**Crystals that contain oxygen: calculated minimum direct gaps**

The following table reports calculated values of the minimum direct gaps for 11 crystals that contain oxygen, obtained at the LDA level in PySCF 2.15.1. Before these calculations, all structures were relaxed using PBE. Only the mean atomic mass is independent of the calculations, being determined by the formula alone.

| crystal | structure | minimum direct gap (eV) | mean atomic mass (u) |
|---|---|---|---|
| HfGeO4 | P-4m2 | 0.879 | 52.5 |
| NbAlPb2O6 | P4/mmm | 0.902 | 63.0 |
| TiAl2PbO6 | R32 | 1.310 | 40.5 |
| LiAlO2 | P3m1 | 1.851 | 16.5 |
| HfAl2SnO6 | P4/mmm | 2.200 | 44.7 |
| HfPbO3 | cubic perovskite | 2.223 | 86.7 |
| Sr2ZrSnO6 | P4/mmm | 2.452 | 48.1 |
| PbTiO3 | Amm2 | 2.518 | 60.6 |
| HfTiSi2O8 | I-4m2 | 2.522 | 34.2 |
| K2Si2Pb2O7 | P-3 | 3.076 | 50.8 |
| ZrHf2TiO8 | P-42m | 3.253 | 52.0 |

Within this table, the mean atomic mass and the minimum direct gap show no clear relation to each other. HfGeO4 has the smallest minimum direct gap in the table, 0.879 eV, whereas that of ZrHf2TiO8, 3.253 eV, is the largest.